SIESTA 5.4.2 calculations at the PBEsol+D3 level were carried out for 10 point defects in crystals that contain nitrogen, and the resulting maximum gap near the Fermi level and maximum atomic spin moment are tabulated below. Structural relaxation was carried out in advance with r2SCAN.

| crystal | crystal structure | defect | max. gap near the Fermi level (eV) | max. spin moment of an atom (μB) |
|---|---|---|---|---|
| AlGa2N3 | Imm2 | N vacancy (next to 1 Al and 3 Ga), cell of 29 atoms | 2.087 | 0.2 |
| Mg2InSbN4 | Pmn2_1 | Au-doped, cell of 32 atoms | 0.344 | 0.3 |
| Mg2InPN4 | Pmn2_1 | Ge-doped, cell of 64 atoms | 1.419 | 0.3 |
| Mg4Si2GeSnN8 | P1 | B-doped, cell of 32 atoms | 2.479 | 0.3 |
| Sr2SiCN4 | C2/m | Ga-doped, cell of 32 atoms | 1.210 | 0.3 |
| SrMg2N2 | P4mm | Sr vacancy, cell of 29 atoms | 1.026 | 0.4 |
| Li4HN | I4_1/a | Si-doped, cell of 60 atoms | 0.997 | 0.4 |
| Sn3N4 | P31c | C-doped, cell of 28 atoms | 0.368 | 0.7 |
| SiGe5N8 | Pm | Ge vacancy (site 3 of 5), cell of 27 atoms | 1.625 | 0.8 |
| Si3Ge3N8 | Pm | Ge vacancy (site 2 of 3), cell of 27 atoms | 2.391 | 0.9 |

The largest maximum gap near the Fermi level in the table is found for B-doped Mg4Si2GeSnN8 (2.479 eV), the smallest for Au-doped Mg2InSbN4 (0.344 eV). No systematic connection is found between the maximum atomic spin moment and the maximum gap near the Fermi level of the crystals listed.